The table lists the surface energy and mean nearest-neighbour distance of 7 films with (100) faces that contain germanium. All values were calculated with PET-OMat-S in UPET 0.3.1.

```
crystal         crystal structure    film  surface energy (J/m²)  mean nearest-neighbour distance (Å)
Mn2FeGe(100)                 Ama2   8.2 Å                   1.61                                2.503
TiGeO4(100)                  Imm2   7.4 Å                   0.36                                1.744
GeO2(100)                  rutile   6.6 Å                   0.83                                1.866
CoIrGe2(100)                 P2_1   4.7 Å                   1.02                                2.409
Hf3Ge2(100)                P4/mbm  10.6 Å                   2.08                                2.702
CoGe(100)                    C2/m  17.0 Å                   1.66                                2.382
TiVSi2Ge2(100)                 C2   4.2 Å                   1.33                                2.545
```

Where the mean nearest-neighbour distance is larger, the surface energy is usually higher as well. TiVSi2Ge2(100) runs against this tendency when compared with CoGe(100). Its mean nearest-neighbour distance is larger, with 2.545 Å as opposed to 2.382 Å. Its surface energy, however, is lower, with 1.33 J/m² as opposed to 1.66 J/m². At 2.08 J/m², the surface energy of Hf3Ge2(100) is the highest in the set. At 0.36 J/m², that of TiGeO4(100) is the lowest.